Below are 15 films that contain oxygen. The columns give their surface energy and mean nearest-neighbour distance. These values come from MACE-MPA-0 calculations in MACE.

| crystal | crystal structure | film | surface energy (J/m²) | mean nearest-neighbour distance (Å) |
|---|---|---|---|---|
| Li2NbSbO6(010) | Amm2 | 6.6 Å | 0.140 | 1.92 |
| NaCuO2(100) | C2/m | 11.5 Å | 0.252 | 1.98 |
| Ga2O3(100) | C2/m | 17.9 Å | 0.444 | 1.88 |
| TeO2(100) | P2_12_12_1 | 8.6 Å | 0.445 | 1.90 |
| Y2O3(010) | Pccn | 12.1 Å | 0.510 | 2.16 |
| Al2O3(100) | C2/m | 17.4 Å | 0.634 | 1.80 |
| SrCO3(001) | Pnma | 12.8 Å | 0.751 | 1.55 |
| LiGaPb2O6(10-10) | P-31m | 9.3 Å | 0.908 | 1.95 |
| YTaO4(100) | P2_1 | 10.2 Å | 0.928 | 2.01 |
| SrZrO3(100) | Pnma | 11.8 Å | 1.074 | 2.14 |
| HfSnO4(100) | P-42_1m | 9.7 Å | 1.096 | 2.03 |
| MgTi2O5(001) | Cmcm | 10.1 Å | 1.114 | 1.86 |
| SnO2(100) | P4_2/mnm | 9.5 Å | 1.145 | 2.06 |
| NaScSi2O6(001) | C2/c | 10.3 Å | 1.240 | 1.72 |
| MgTa2O6(001) | P4_2/mnm | 4.6 Å | 2.322 | 1.89 |

The surface energy and the mean nearest-neighbour distance seem unrelated in this set. Of all crystals here, MgTa2O6(001) has the highest surface energy. Its value is 2.322 J/m². The lowest surface energy is that of Li2NbSbO6(010), at 0.140 J/m².